## Calculated density and volume per atom for crystals of space group P4/mmm

For 9 crystals of space group P4/mmm, density and volume per atom were calculated with MACE-MPA-0 using MACE 0.3.16. The results are tabulated below. The mean atomic mass is not a calculated result but follows from the formula.

```
crystal	density (g/cm³)	mean atomic mass (u)	volume per atom (Å³)
Lu2Ga8Co	8.3	88	17.59
CoPd	10.2	83	13.41
HfAlCo2	9.9	81	13.60
TiCo6W	10.4	73	11.72
NaSrGa6	5.1	66	21.57
Mn3GaCo4	8.2	59	11.90
CeTiSO2	5.7	50	14.76
VAl	4.5	39	14.34
SrMgO2	4.1	36	14.40
```

Of the crystals listed, TiCo6W has the highest density (10.4 g/cm³) and SrMgO2 the lowest density (4.1 g/cm³). Where the mean atomic mass is higher, the density is mostly higher as well. Lu2Ga8Co departs from this. Its mean atomic mass is higher than that of TiCo6W (88 u against 73 u), yet its density is lower (8.3 g/cm³ against 10.4 g/cm³). Density is mean atomic mass over volume per atom. The atoms of Lu2Ga8Co are heavier, but each occupies 17.59 Å³, against 11.72 Å³ in TiCo6W, so Lu2Ga8Co is less dense.